# The effective electron mass, volume per atom and minimum optical phonon frequency of crystals of four elements

Using the unnamed code and r2SCAN, I worked out the effective electron mass, volume per atom and minimum optical phonon frequency of 12 crystals of four elements. The results are gathered in the table. The mean atomic mass in the table follows from the formula alone, not from any calculation.

| crystal | structure | electron mass (mₑ) | mean atomic mass (u) | volume per atom (Å³) | min. optical phonon at Γ (cm⁻¹) |
|---|---|---|---|---|---|
| LaTaPb2O6 | I4/m | 0.36 | 83.03 | 15.4 | -136 |
| Ca2CdHgS4 | P3m1 | 0.18 | 65.17 | 28.3 | 16 |
| Sb2TeSeS | Cc | 0.36 | 96.43 | 33.6 | 29 |
| AlIn5As3P3 | P3m1 | 0.06 | 76.56 | 26.1 | 33 |
| Cu2GePbS4 | I-4 | 0.49 | 66.90 | 21.7 | 40 |
| GaAgSiSe4 | I-4 | 0.22 | 74.51 | 25.5 | 47 |
| AlGaInAs3 | P3m1 | 0.06 | 72.72 | 24.6 | 48 |
| BaSnP2O8 | C2/m | 0.63 | 37.16 | 14.2 | 55 |
| CaCdSn2P4 | I-4 | 0.14 | 64.23 | 27.3 | 63 |
| Mg2SiGeSe6 | R3 | 0.36 | 62.32 | 21.9 | 95 |
| ZrHf2TiO8 | C222 | 0.97 | 52.01 | 13.4 | 99 |
| YSc2In2N5 | C2/m | 0.52 | 47.85 | 12.5 | 117 |

Splitting the table in two, I get a mean effective electron mass of 0.65 mₑ for the 3 crystals that contain oxygen and of 0.27 mₑ for the rest. Crystals with a larger volume per atom mostly turn out to have a smaller effective electron mass. The tendency does not hold for Sb2TeSeS compared with AlGaInAs3. Although the volume per atom of Sb2TeSeS is larger (33.6 Å³ against 24.6 Å³), its effective electron mass, 0.36 mₑ, is larger than the 0.06 mₑ of AlGaInAs3. A word on reading the table: negative entries are really imaginary frequencies, and any such entry means the crystal is not stable in this arrangement.